The lattice parameter c, band gap and effective hole mass of 7 crystals of space group Pm that contain nitrogen appear in the table that follows. They come from calculations with r2SCAN+D3(BJ), carried out in the unnamed plane-wave code.

```
crystal,c (Å),band gap (eV),hole mass (mₑ)
Ga3AlN4,5.46,3.0,0.6
Si3CN4,6.67,1.3,0.6
Au2C2SN2O,6.60,1.9,0.9
AlIn3N4,5.95,0.8,0.3
SiC3N4,5.77,1.8,0.7
Sc3AlN4,6.28,1.3,0.4
Y3AlN4,6.60,2.2,0.8
```

The effective hole mass and the band gap broadly rise together: the crystals with a larger effective hole mass are, for the most part, those with a larger band gap. Compare Au2C2SN2O with Ga3AlN4: Au2C2SN2O has the larger effective hole mass, 0.9 mₑ as against 0.6 mₑ, and yet its band gap (1.9 eV) is smaller than that of Ga3AlN4 (3.0 eV).

If we group together the 3 crystals that contain carbon, their effective hole masses average 0.7 mₑ. The other crystals average 0.5 mₑ. The largest effective hole mass in the table belongs to Au2C2SN2O, at 0.9 mₑ, and the smallest to AlIn3N4, at 0.3 mₑ.